Calculated values of formation energy, Young's modulus, maximum zone-centre phonon frequency without LO shift and Debye temperature follow for 11 crystals of space group Cmmm that contain platinum. Method: PET-OMat-S. Program: UPET.

| crystal | formation energy (eV/atom) | Young's modulus (GPa) | max. phonon at Γ, no LO shift (cm⁻¹) | elastic Debye temperature (K) |
|---|---|---|---|---|
| Al4NiPt2Ru | -0.8381 | 173 | 389.9 | 355 |
| Al6Ni2CuPt3 | -0.7276 | 124 | 382.4 | 308 |
| Ti2Al6CuPt3 | -0.6809 | 139 | 377.3 | 337 |
| Al6CuPt3Ir2 | -0.8178 | 161 | 366.6 | 313 |
| Al3PtRu2 | -0.8562 | 269 | 339.5 | 459 |
| MnFeNiPt | -0.1354 | 208 | 284.6 | 405 |
| Fe4Co3Pt | -0.0641 | 151 | 273.9 | 342 |
| Fe9Pt2Ge | -0.0786 | 73 | 269.7 | 227 |
| Co2NiPt | -0.0314 | 253 | 258.4 | 405 |
| FeCoPt2 | -0.1758 | 226 | 236.6 | 339 |
| CrPt5 | -0.1879 | 210 | 200.4 | 276 |

The trend is positive. Crystals whose Young's modulus is higher usually show a higher Debye temperature. Compare CrPt5 and Fe4Co3Pt. Young's modulus: 210 GPa and 151 GPa. Debye temperature: 276 K and 342 K. So CrPt5 has the higher Young's modulus but the lower Debye temperature. Compare MnFeNiPt and CrPt5. Young's modulus: 208 GPa and 210 GPa, almost equal. Debye temperature: 405 K and 276 K, clearly apart. The Debye temperature of Al3PtRu2 is the highest in the set (459 K). The Debye temperature of Fe9Pt2Ge is the lowest (227 K).

The calculations say nothing about whether all these crystals can be made. Some exist only on paper.